This page collects 12 crystals of space group P3m1 together with their bulk modulus and Young's modulus, which we calculated with PET-OMAD-S using UPET 0.3.1. The mean atomic mass in the table was not calculated but simply worked out from each formula.

| crystal | mean atomic mass (u) | bulk modulus (GPa) | Young's modulus (GPa) |
|---|---|---|---|
| Zn3Cd3Se5S | 80 | 57.12 | 53 |
| Ge11Sn | 76 | 57.93 | 86 |
| AlGaInAs3 | 73 | 59.74 | 78 |
| AlIn4BAs6 | 79 | 60.22 | 64 |
| Mg2Zn3Hg3S8 | 69 | 61.97 | 52 |
| In4B2Sb3P3 | 78 | 65.07 | 74 |
| Si3Sn | 51 | 70.72 | 93 |
| PdPtPbSb | 158 | 110.05 | 83 |
| HfMoSi | 101 | 147.10 | 106 |
| B3AsPN | 25 | 177.04 | 280 |
| B3P2N | 18 | 198.16 | 349 |
| NbW2CN2 | 83 | 337.21 | 452 |

On the whole, the Young's modulus follows the bulk modulus: where the bulk modulus is higher, the Young's modulus tends to be higher too. Mg2Zn3Hg3S8 and Ge11Sn break the pattern: Mg2Zn3Hg3S8 has the higher bulk modulus of the two (61.97 GPa versus 57.93 GPa), and still its Young's modulus (52 GPa) is lower than that of Ge11Sn (86 GPa).